Here we look at 9 point defects in crystals that contain oxygen. Their maximum atomic spin moment and gap between filled and empty levels, given in the table, come from calculations with r2SCANh carried out in VASP. The crystal structures used here had been relaxed beforehand with another method, PBEsol.

```
crystal,crystal structure,defect,max. spin moment of an atom (μB),gap between filled and empty levels (eV)
Li3CrO4,Pmn2_1,6.25% F,1.835,1.445
Mg2SnO4,spinel,"V-doped, cell of 28 atoms",0.933,0.676
Si2SnO6,C2,"N-doped, cell of 36 atoms",0.592,2.307
ScAl3O6,R3,"Al vacancy (site 3 of 3), cell of 39 atoms",0.509,0.616
Li2TiO3,Immm,"Ti vacancy, cell of 29 atoms",0.501,0.000
GeC3O8,C2,"Al-doped, cell of 24 atoms",0.350,0.921
Li8SnO6,R-3,12.5% Pb,0.323,0.743
SiO2,P1,"F-doped, cell of 24 atoms",0.307,3.275
LiCoO2,R-3m,"Zn-doped, cell of 28 atoms",0.117,0.000
```

In this set of crystals, knowing the gap between filled and empty levels tells us little about the maximum atomic spin moment. Taking the 4 crystals that contain lithium as one group, we find a mean gap between filled and empty levels of 0.547 eV, and for all other crystals 1.559 eV.